For 12 crystals that contain mercury, we calculate the band gaps with PBE0@PBE, running the calculations in GPAW, and collect the results in the table below. We take the structures as relaxed with PBEsol and do not relax them again. Unlike the other columns, the mean atomic mass needs no calculation beyond the formula itself.

```
crystal,structure,band gap (eV),mean atomic mass (u)
HgPb5Te5S,Cm,1.750,158.9
MgHgTeSe,R3m,1.669,107.9
GaInHgTe4,Aem2,1.621,127.9
MgZnHgTe3,Imm2,2.121,112.2
GaInHgS4,Aem2,2.453,73.3
Zn5HgTe5S,Cm,2.062,99.8
Hf2ZnHgO6,R-3,4.241,71.9
Zn3HgS4,Pm,2.978,65.6
Hf2ZnHgO6,R32,4.213,71.9
Hg2P3Cl,C2/c,2.312,88.3
CdHg2S3,C2,2.718,101.6
MgZn2HgTe4,I-42m,2.456,108.3
```

Sort the crystals by mean atomic mass, and their band gaps mostly run the other way. The trend does not hold for MgZn2HgTe4 and Zn5HgTe5S. The mean atomic mass of MgZn2HgTe4 (108.3 u) exceeds that of Zn5HgTe5S (99.8 u), while the band gap of MgZn2HgTe4 (2.456 eV) is larger than the 2.062 eV of Zn5HgTe5S.

MgZnHgTe3 likewise defies the tendency when set against MgHgTeSe. Its mean atomic mass reaches 112.2 u, while MgHgTeSe stops at 107.9 u. Yet the band gap of MgZnHgTe3, 2.121 eV, is larger than that of MgHgTeSe, 1.669 eV. Split the table in two: 6 crystals contain tellurium and average a band gap of 1.946 eV, and the remaining ones average 3.152 eV.

Calculations like these say nothing about whether each crystal can be made, and some of the crystals are purely theoretical.